This table collects calculated values for 13 crystals that contain oxygen. The properties shown are shear modulus, Debye temperature and formation energy, and every value comes from SevenNet-0 calculations in SevenNet.

```
crystal       structure  shear modulus (GPa)  elastic Debye temperature (K)  formation energy (eV/atom)
LuTa2AlO8          Immm                   87                            477                      -3.076
BaSrHfTiO6         Amm2                   74                            463                      -3.279
MgHfO3             Cmce                   64                            442                      -3.167
TaRuO4             Pmmm                   63                            409                      -1.917
GdY3Ti4O12           Pm                   58                            468                      -3.248
Sc2SiGeO7            Cm                   57                            568                      -2.892
Mg2Zn2SiSnO8       C2/m                   55                            507                      -2.070
CuScO2             R-3m                   43                            440                      -2.414
Ca3SeO2           P-3m1                   38                            411                      -2.477
ScTiBi2O6            R3                   36                            310                      -2.245
Hf2TiSnC2O2          Pm                   34                            280                      -1.428
Si4GeSnO12           C2                   29                            407                      -2.382
BaSrO4             Amm2                   11                            204                      -1.845
```

In this table, a higher formation energy mostly comes with a lower shear modulus. We should read this as a tendency, since not every pair of crystals follows it. One exception is given by TaRuO4 and Ca3SeO2, with values of formation energy of -1.917 eV/atom and -2.477 eV/atom and values of shear modulus of 63 GPa and 38 GPa. Here the crystal with the higher formation energy, TaRuO4, has the higher shear modulus. Of all the crystals in the table, Hf2TiSnC2O2 has the highest formation energy, at -1.428 eV/atom, and BaSrHfTiO6 has the lowest formation energy, at -3.279 eV/atom. Taking the mean formation energy over the 3 crystals that contain tin gives -1.960 eV/atom. For the remaining crystals, the mean is -2.656 eV/atom.